We calculate effective electron mass, band gap and mean nearest-neighbour distance for 16 crystals of space group Imm2 that contain oxygen with PBEsol, running the unnamed code, and list the results below.

| crystal | electron mass (mₑ) | band gap (eV) | mean nearest-neighbour distance (Å) |
|---|---|---|---|
| SiGe2SnO8 | 0.3 | 1.8 | 1.8546 |
| TiSiGeSnO8 | 1.4 | 1.9 | 1.8557 |
| Hf2SiGeO8 | 0.4 | 2.4 | 1.8609 |
| CdSiO3 | 0.3 | 1.6 | 1.8615 |
| Mg2Zn2SiSnO8 | 0.3 | 1.9 | 1.8751 |
| Zn2CdWO6 | 0.4 | 1.4 | 1.9282 |
| MgZnAl2Ga2O8 | 0.3 | 3.5 | 1.9369 |
| LuYAl2O6 | 0.8 | 4.5 | 1.9481 |
| SrHfAl2O6 | 1.1 | 4.0 | 1.9520 |
| Zn2GeO3 | 0.6 | 0.9 | 1.9965 |
| LuYGa2O6 | 0.4 | 3.7 | 2.0085 |
| SrSc2HfO6 | 1.3 | 3.9 | 2.0624 |
| LuYIn2O6 | 0.4 | 2.0 | 2.1244 |
| Cs5RbO6 | 0.6 | 1.7 | 2.1820 |
| BaSrPb2O6 | 0.5 | 0.4 | 2.2482 |
| Sr2Ca2Bi2O | 0.2 | 0.7 | 2.7748 |

The mean nearest-neighbour distance is largest for Sr2Ca2Bi2O (2.7748 Å) and smallest for SiGe2SnO8 (1.8546 Å). The band gap does not follow the mean nearest-neighbour distance in any clear way here.

Band gaps from PBEsol are usually smaller than measured ones.